# Volume per atom, formation energy and density computed for crystals of space group P3m1

Here are 8 crystals of space group P3m1 with their volume per atom, formation energy and density. The values were calculated with r2SCAN, using VASP 6.6.1. Unlike the other columns, the mean atomic mass is simply worked out from the formula and is not a computed result.

```json
[
  {"crystal": "ZnMoN2", "volume per atom (Å³)": 10.11, "formation energy (eV/atom)": 0.02, "density (g/cm³)": 7.77, "mean atomic mass (u)": 47.34},
  {"crystal": "WMoSiC", "volume per atom (Å³)": 12.50, "formation energy (eV/atom)": -0.04, "density (g/cm³)": 10.62, "mean atomic mass (u)": 79.97},
  {"crystal": "CoNi2W2Si4", "volume per atom (Å³)": 13.89, "formation energy (eV/atom)": 0.00, "density (g/cm³)": 8.72, "mean atomic mass (u)": 72.93},
  {"crystal": "Al2In4As3N3", "volume per atom (Å³)": 19.66, "formation energy (eV/atom)": -0.20, "density (g/cm³)": 5.49, "mean atomic mass (u)": 65.00},
  {"crystal": "CuPdSnBi", "volume per atom (Å³)": 20.76, "formation energy (eV/atom)": -0.16, "density (g/cm³)": 9.95, "mean atomic mass (u)": 124.41},
  {"crystal": "GaB2Sb3", "volume per atom (Å³)": 21.39, "formation energy (eV/atom)": 0.30, "density (g/cm³)": 5.91, "mean atomic mass (u)": 76.10},
  {"crystal": "Al4Tl4Sb3AsP4", "volume per atom (Å³)": 27.18, "formation energy (eV/atom)": -0.08, "density (g/cm³)": 5.69, "mean atomic mass (u)": 93.10},
  {"crystal": "Sn7C", "volume per atom (Å³)": 30.40, "formation energy (eV/atom)": 0.49, "density (g/cm³)": 5.76, "mean atomic mass (u)": 105.37}
]
```

The volume per atom and the mean atomic mass mostly move together in this table, with a larger volume per atom usually meaning a higher mean atomic mass. Compare Al2In4As3N3 with WMoSiC: the volume per atom is 19.66 Å³ for Al2In4As3N3 and 12.50 Å³ for WMoSiC, so Al2In4As3N3 has the larger volume per atom. Even so, its mean atomic mass of 65.00 u is lower than the 79.97 u of WMoSiC. Of the crystals in the table, Sn7C has the largest volume per atom (30.40 Å³) and ZnMoN2 the smallest volume per atom (10.11 Å³).